**Calculated surface energy and mean nearest-neighbour distance of films with (010) faces**

Using the chgnet package with CHGNet 0.3.0+D3(BJ), I calculated the surface energy and mean nearest-neighbour distance of 10 films with (010) faces, and these are the values.

```
crystal            crystal structure    film  surface energy (J/m²)  mean nearest-neighbour distance (Å)
TiPtSi(010)                     Pnma   3.8 Å                    1.6                                2.486
Al2Ga2SbAsP2(010)                 Cm   4.0 Å                    0.6                                2.390
Cd2SnO4(010)                    Pbam   5.0 Å                    1.0                                2.108
ZrHfO4(010)                     Pmmn   5.4 Å                    1.7                                2.063
HfO2(010)                     Pca2_1   5.0 Å                    1.7                                2.005
MgZn2CdO4(010)                  Amm2  12.0 Å                    2.0                                1.969
AlGa4InN6(010)                    Cm  14.7 Å                    1.3                                1.924
GeSnO4(010)                     Cmmm   6.6 Å                    1.1                                1.923
TaNbO5(010)                   P2_1/m   3.8 Å                    0.6                                1.869
SiGeO4(010)                     Cmmm  12.4 Å                    1.1                                1.802
```

Across these crystals, the surface energy shows no clear dependence on the mean nearest-neighbour distance.